# Crystals that contain strontium and their mean nearest-neighbour distance and effective hole mass

The calculations cover 8 crystals that contain strontium. They were run with r2SCAN in VASP. The table collects the resulting mean nearest-neighbour distance and effective hole mass.

| crystal | structure | mean nearest-neighbour distance (Å) | hole mass (mₑ) |
|---|---|---|---|
| SrTiAl2O6 | I-42m | 1.958 | 1.0 |
| SrCaSi | Pnma | 3.115 | 0.5 |
| SrSc2HfO6 | P4/mmm | 2.129 | 1.1 |
| Sr2IBr2Cl | P3m1 | 2.985 | 2.7 |
| SrMg2Sb2 | P-3m1 | 2.978 | 0.3 |
| SrCa3Zn2As4 | Amm2 | 2.559 | 0.4 |
| BaSr2Hf3O9 | P4/mmm | 2.225 | 1.3 |
| Sr3ZrHfO7 | I4mm | 2.191 | 1.4 |

Compare the mean nearest-neighbour distance with the effective hole mass. No clear pattern connects the two in this table.